Crystals with the Heusler structure, calculated density of states near the Fermi level and Fermi velocity

Calculated values (LDA, Elk) of the density of states near the Fermi level and Fermi velocity are tabulated for 6 crystals with the Heusler structure. The crystal structures had been relaxed beforehand with PBE. Mean atomic masses are taken from the formulas, not from the calculations.

| crystal | DOS within 0.2 eV of the Fermi level (states/eV per atom) | mean atomic mass (u) | mean Fermi velocity (×10⁵ m/s) |
|---|---|---|---|
| LiGa2Pt | 0.23 | 85.37 | 10.65 |
| Li2CdPb | 0.34 | 83.37 | 10.46 |
| LiGa2Pd | 0.27 | 63.20 | 9.99 |
| LiGa2Ni | 0.28 | 51.27 | 8.69 |
| LiGa2Ru | 0.43 | 61.86 | 7.06 |
| Li2LaPb | 0.43 | 90.00 | 5.48 |

As a rule, the density of states near the Fermi level falls as the Fermi velocity rises in this table. Against the tendency, the density of states near the Fermi level of Li2CdPb is higher than that of LiGa2Pd (0.34 states/eV per atom against 0.27 states/eV per atom), although Li2CdPb has the higher Fermi velocity (10.46 ×10⁵ m/s against 9.99 ×10⁵ m/s).